### Effective hole mass and density for a set of crystals of space group R3

Listed are 6 crystals of space group R3 together with their effective hole mass and density. The values were calculated in VASP with r2SCAN.

| crystal | hole mass (mₑ) | density (g/cm³) |
|---|---|---|
| LaLuYAlO6 | 2.586 | 6.542 |
| Li4Ta3NbO12 | 3.044 | 6.745 |
| MgZrCdGeO6 | 1.952 | 5.888 |
| Mg2Ge2N3Cl3 | 1.373 | 3.751 |
| Al3GaO6 | 1.791 | 4.665 |
| AlFe2BiO6 | 1.382 | 6.725 |

In general, a larger effective hole mass goes together with a higher density in this set, although the relation is not strict. The tendency does not hold for MgZrCdGeO6 and AlFe2BiO6. With an effective hole mass of 1.952 mₑ, MgZrCdGeO6 exceeds AlFe2BiO6 (1.382 mₑ) in this respect, but its density of 5.888 g/cm³ is lower than that of AlFe2BiO6, which is 6.725 g/cm³.